Calculated electron affinity, minimum direct gap and ionisation energy for films with (110) faces that contain sulfur

For 11 films with (110) faces that contain sulfur, the table gives the electron affinity, minimum direct gap and ionisation energy as calculated with HSE06@PBE in GPAW. The crystal structures were relaxed beforehand with PBE, a different method from the one used for these values.

\begin{tabular}{lrrrrr}
\hline
crystal & crystal structure & film & electron affinity (eV) & minimum direct gap (eV) & ionisation energy (eV) \\
\hline
Ba3ZnP2S(110) & P4/mmm & 9.9 Å & 2.646 & 1.2 & 3.80 \\
SnSeS(110) & Imma & 8.1 Å & 5.006 & 1.4 & 6.42 \\
Pb3SeS2(110) & I4/mmm & 12.2 Å & 3.191 & 1.6 & 4.81 \\
Pb2SeS(110) & P4mm & 12.3 Å & 3.173 & 1.7 & 4.84 \\
Cd2SeS(110) & – & 9 Å, S at the surface & 4.364 & 2.1 & 6.43 \\
InAgS2(110) & I-42d & 8.4 Å & 4.506 & 2.1 & 6.64 \\
CdS(110) & zinc blende & 12.6 Å & 4.373 & 2.3 & 6.67 \\
Si5Te2S8(110) & – & 10 Å, Te at the surface & 3.848 & 2.5 & 6.35 \\
Na2S(110) & antifluorite & 9.3 Å & 2.121 & 3.3 & 5.31 \\
AgGaS2(110) & I-42d & 4.1 Å & 3.630 & 3.7 & 7.15 \\
ZnS(110) & zinc blende & 3.8 Å & 3.055 & 3.9 & 7.00 \\
\hline
\end{tabular}

The minimum direct gap ranges from 1.2 eV for Ba3ZnP2S(110) to 3.9 eV for ZnS(110). In most cases, a crystal with a larger minimum direct gap also has a higher ionisation energy. The tendency does not hold for Na2S(110) and InAgS2(110): Na2S(110) has the larger minimum direct gap, 3.3 eV against 2.1 eV, but a lower ionisation energy, 5.31 eV against 6.64 eV. A mean minimum direct gap of 1.7 eV is found for the 4 crystals that contain selenium, and one of 2.7 eV for the others.